## Calculated outward shift of the neighbours, gap between filled and empty levels and maximum shift of a host atom for point defects in crystals that contain antimony

This table covers 6 point defects in crystals that contain antimony. For each crystal it gives outward shift of the neighbours, gap between filled and empty levels and maximum shift of a host atom. The values come from PBE calculations run in GPAW.

```
crystal    crystal structure                                                       defect  mean outward shift of neighbours (Å)  gap between filled and empty levels (eV)  max. shift of a host atom (Å)
Ga4SbAs3               P-43m                                 Sb vacancy, cell of 31 atoms                                −0.321                                     0.000                            0.3
Ga2SbAs                 Pmm2                   Sb vacancy (site 2 of 2), cell of 23 atoms                                −0.210                                     0.000                            0.7
GeBiSbTe4                  –  Te vacancy (next to 3 Bi and 3 Ge), sheet, cell of 27 atoms                                −0.072                                     0.056                            0.3
FeSbAs                Pmn2_1                                 Fe vacancy, cell of 23 atoms                                −0.025                                     0.000                            0.1
Sb4Te5Se                   –     Se-on-Te antisite (site 2 of 3), sheet, cell of 20 atoms                                −0.025                                     0.524                            0.1
Al2SbP                   R3m   Sb-on-Al antisite (next to 3 P and 1 Sb), cell of 28 atoms                                 0.253                                     0.583                            0.3
```

In this table, a larger outward shift of the neighbours tends to go with a larger gap between filled and empty levels. The tendency has exceptions. The tendency does not hold for every pair. For the Fe vacancy in FeSbAs, the outward shift of the neighbours is larger than for the Te vacancy in GeBiSbTe4 (−0.025 Å and −0.072 Å), but the gap between filled and empty levels is smaller (0.000 eV and 0.056 eV). Of the crystals in the table, 3 contain arsenic. Their mean gap between filled and empty levels is 0.000 eV. For the rest the mean is 0.388 eV.